# Computed ionisation energy and minimum direct gap for a set of films that contain indium

PySCF 2.15.1 calculations at the PBEsol level supplied the ionisation energy and minimum direct gap of the 7 films that contain indium collected here. All geometries had first been relaxed with PBE, a different method from the one used here.

| crystal | crystal structure | film | ionisation energy (eV) | minimum direct gap (eV) |
|---|---|---|---|---|
| In6BiSb2AsP2(100) | – | 9 Å, Bi at the surface | 4.250 | 0.2 |
| InSb(110) | zinc blende | 11.7 Å | 4.473 | 0.5 |
| In3SbAsP(100) | – | 9 Å, As at the surface | 4.722 | 0.5 |
| InAlSb2(11-20) | R3m | 4.5 Å | 5.026 | 1.3 |
| In2AsP(100) | Pmn2_1 | 6.4 Å | 5.041 | 0.6 |
| AlIn4Sb3As2(11-20) | R3m | 4.5 Å | 5.048 | 1.5 |
| In2CdSe4(101) | I-42m | 10.6 Å | 5.790 | 0.9 |

The highest ionisation energy in the table belongs to In2CdSe4(101), at 5.790 eV, and the lowest ionisation energy to In6BiSb2AsP2(100), at 4.250 eV. Crystals with a higher ionisation energy tend to have a larger minimum direct gap as well. One pair that goes against it is In2AsP(100) and InAlSb2(11-20). Although In2AsP(100) has the higher ionisation energy, 5.041 eV compared with 5.026 eV, its minimum direct gap of 0.6 eV is smaller than the 1.3 eV of InAlSb2(11-20).